In VASP 6.6.1, we ran LDA calculations on 6 crystals that contain molybdenum. The table holds the resulting band gaps. The crystal structures were relaxed beforehand with rev-vdW-DF2, a different method from the one used for these calculations. Keep in mind that the mean atomic mass is given by the formula. It is not an output of the calculations.

| crystal | structure | band gap (eV) | mean atomic mass (u) |
|---|---|---|---|
| W3MoS8 | P-6m2 | 0.87 | 75.3 |
| MoSe2 | P6_3/mmc | 0.80 | 84.6 |
| WMo3Se8 | Pmm2 | 0.83 | 92.0 |
| W3MoSe8 | P-6m2 | 0.87 | 106.6 |
| WMo3Te8 | Pmm2 | 0.74 | 124.4 |
| W3MoTe8 | P-6m2 | 0.74 | 139.0 |

The 3 crystals that contain selenium have a mean band gap of 0.83 eV, the others one of 0.78 eV. Crystals with a higher mean atomic mass tend to have a smaller band gap. Not every pair fits. Take W3MoSe8 (mean atomic mass 106.6 u, band gap 0.87 eV) and MoSe2 (mean atomic mass 84.6 u, band gap 0.80 eV): W3MoSe8 has the higher mean atomic mass, yet its band gap is larger.